## Computed density, band gap and mean nearest-neighbour distance of crystals that contain selenium

Here we have 6 crystals that contain selenium, and the table gives their density, band gap and mean nearest-neighbour distance as we calculate them with r2SCAN in VASP. The formula alone fixes the mean atomic mass, so that column needs no calculation.

\begin{tabular}{lrrrr}
\hline
crystal & density (g/cm³) & band gap (eV) & mean atomic mass (u) & mean nearest-neighbour distance (Å) \\
\hline
ZnHgTeSe (Pmm2) & 6.794 & 0.191 & 118 & 2.5871 \\
SrSe (CsCl type) & 5.013 & 1.847 & 83 & 3.2972 \\
TlSe (NiAs type) & 8.549 & 0.000 & 142 & 3.0242 \\
InTlSe2 (R3m) & 7.265 & 0.621 & 119 & 2.9081 \\
GeSn2Se3 (P-3m1) & 5.969 & 0.000 & 91 & 2.9175 \\
Na4Mg2SeS3 (Amm2) & 2.065 & 3.028 & 32 & 2.6443 \\
\hline
\end{tabular}

The table shows a clear tendency. Crystals whose band gap is larger mostly have a mean atomic mass that is lower. One exception shows up with InTlSe2 and GeSn2Se3: InTlSe2 has the larger band gap (0.621 eV against 0.000 eV), and still its mean atomic mass is higher, 119 u against 91 u.